16 point defects in crystals that contain titanium with their density of states near the Fermi level and distance to the site's neighbours, calculated with PBEsol in Quantum ESPRESSO 7.5.

```
crystal,crystal structure,defect,DOS within 0.4 eV of the Fermi level (states/eV per atom),mean distance to neighbours (Å)
Ti3NbC4,Pmmm,25% B,0.19,2.210
Ba2TiTaO6,P4/mmm,"F-doped, cell of 30 atoms",0.25,2.198
Sr2TiRuO6,P4/mmm,16.7% N,0.27,1.891
Ti5C2N3,R-3m,25% B,0.35,2.190
TiNbB4,P6/mmm,"S-doped, cell of 24 atoms",0.35,1.920
TiSe2,–,"25% Sb, sheet",0.37,2.682
Zr2Ti3N5,I4/mmm,10% C,0.39,2.218
TiN,rock salt,"B-doped, cell of 32 atoms",0.40,2.122
ZrTi3NbN5,I4mm,20% S,0.41,2.554
TiWCN,P3m1,25% Zr,0.47,2.259
TiBeNi2,P4/mmm,25% W,0.61,2.609
Ti3Fe5,Im-3m,16.7% Co,0.69,2.464
TiZn2Pd,P4/mmm,25% In,0.73,2.879
Ti2TaNbRu4,P4/mmm,12.5% Hf,0.79,2.726
Ti4Al3Mo,Cm,"12.5% Nb, −3% biaxial strain in the (100) plane",0.89,2.919
Ti,hcp,"Sc-doped, cell of 36 atoms",1.28,2.919
```

Where density of states near the Fermi level is higher, distance to the site's neighbours is mostly larger as well. For TiWCN with 25% Zr the density of states near the Fermi level is higher than for TiSe2 with 25% Sb (0.47 states/eV per atom, 0.37 states/eV per atom), but the distance to the site's neighbours is smaller (2.259 Å, 2.682 Å). Sc-doped Ti tops the table in density of states near the Fermi level with 1.28 states/eV per atom, and Ti3NbC4 with 25% B comes last with 0.19 states/eV per atom.